Calculations with PBE in the unnamed code gave the density, Fermi velocity and volume per atom for 8 crystals that contain cobalt, which are tabulated below. The mean atomic mass in the table was obtained directly from the formula and not from the calculations.

| crystal | structure | mean atomic mass (u) | density (g/cm³) | mean Fermi velocity (×10⁵ m/s) | volume per atom (Å³) |
|---|---|---|---|---|---|
| Al2CoPt | P4/mmm | 77.0 | 9.66 | 6.371 | 13.2 |
| Al2CoRu | P4/mmm | 53.5 | 7.01 | 3.823 | 12.7 |
| FeCoNi | P3m1 | 57.8 | 8.57 | 2.453 | 11.2 |
| TaCo2Ir | P4/mmm | 122.8 | 15.51 | 2.990 | 13.1 |
| CoAg | R-3m | 83.4 | 9.49 | 3.551 | 14.6 |
| TiCo | P4/nmm | 53.4 | 6.50 | 2.214 | 13.6 |
| CoNiSb2 | P4mm | 90.3 | 8.66 | 3.072 | 17.3 |
| CoPt | P4/mmm | 127.0 | 15.59 | 3.798 | 13.5 |

Crystals with a higher mean atomic mass mostly showed a higher density as well. The tendency did not hold for CoNiSb2 compared with Al2CoPt: with a higher mean atomic mass (90.3 u against 77.0 u), CoNiSb2 had a lower density, 8.66 g/cm³ against 9.66 g/cm³. The comparison of CoNiSb2 and Al2CoPt showed that the heavier atoms of CoNiSb2 were outweighed by the room they occupied. Its volume per atom was 17.3 Å³, against 13.2 Å³, and since density is mean atomic mass divided by volume per atom, CoNiSb2 was the less dense of the two. The density ranged from 6.50 g/cm³ for TiCo to 15.59 g/cm³ for CoPt.